**Maximum zone-centre phonon frequency without LO shift, Poisson's ratio and Debye temperature for a set of crystals of space group P2/m**

This section reports maximum zone-centre phonon frequency without LO shift, Poisson's ratio and Debye temperature of 11 crystals of space group P2/m, computed with PET-MAD-S 1.6 in UPET.

| crystal | max. phonon at Γ, no LO shift (cm⁻¹) | Poisson's ratio | elastic Debye temperature (K) |
|---|---|---|---|
| TaW2MoSi8 | 416.8 | 0.1574 | 586.1 |
| TiTaNb2C4 | 652.2 | 0.2159 | 643.7 |
| Zr3Hf3CN5 | 593.5 | 0.2276 | 534.0 |
| NbMo5 | 221.4 | 0.2746 | 397.5 |
| Pb6Te5Se | 114.2 | 0.2792 | 164.4 |
| Ti2TaNbN4 | 565.1 | 0.2935 | 585.6 |
| V6CN5 | 722.3 | 0.3052 | 724.2 |
| MgNbMo2 | 341.5 | 0.3183 | 390.7 |
| GeBiTe2 | 111.7 | 0.3431 | 164.1 |
| Ta6CN5 | 803.7 | 0.3437 | 372.9 |
| Ta5W3 | 157.4 | 0.3525 | 230.7 |

Of the crystals listed, Ta6CN5 has the highest maximum zone-centre phonon frequency without LO shift, at 803.7 cm⁻¹, and GeBiTe2 the lowest, at 111.7 cm⁻¹. There is a tendency for the maximum zone-centre phonon frequency without LO shift to be higher in crystals whose Debye temperature is higher, with some exceptions. A counterexample is TaW2MoSi8 against Ta6CN5: its Debye temperature is higher (586.1 K against 372.9 K), but its maximum zone-centre phonon frequency without LO shift of 416.8 cm⁻¹ is lower than the 803.7 cm⁻¹ of Ta6CN5.